Calculated band gap and maximum atomic spin moment for crystals that contain oxygen

This table contains 7 crystals that contain oxygen with their band gap and maximum atomic spin moment, calculated with HSE06 in VASP 6.6.1. Crystal structures were relaxed with PBEsol before these calculations. Mean atomic mass is derived from the formula, not from the calculations.

```
crystal         structure  mean atomic mass (u)  band gap (eV)  max. spin moment of an atom (μB)
BaTiFe2O6              R3                 39.29          3.057                              4.11
TiNbO4              I-4m2                 34.13          0.000                              0.62
CdCuSn2O6              R3                 50.94          0.000                              0.68
Gd2O3                C2/m                 72.50          5.132                              6.85
Na6Mn2AsPC2O14         Pm                 23.14          3.915                              4.60
NaFeO2           P4_12_12                 27.71          3.039                              4.17
TaVSe2O2             Cmmm                 70.31          0.000                              1.99
```

Maximum atomic spin moment and band gap tend to rise together across the table. NaFeO2 departs from the tendency relative to BaTiFe2O6: maximum atomic spin moment 4.17 μB against 4.11 μB, band gap 3.039 eV against 3.057 eV. Its band gap is thus smaller although its maximum atomic spin moment is larger.

These calculations do not show whether all of these crystals can be made. Some exist only on paper.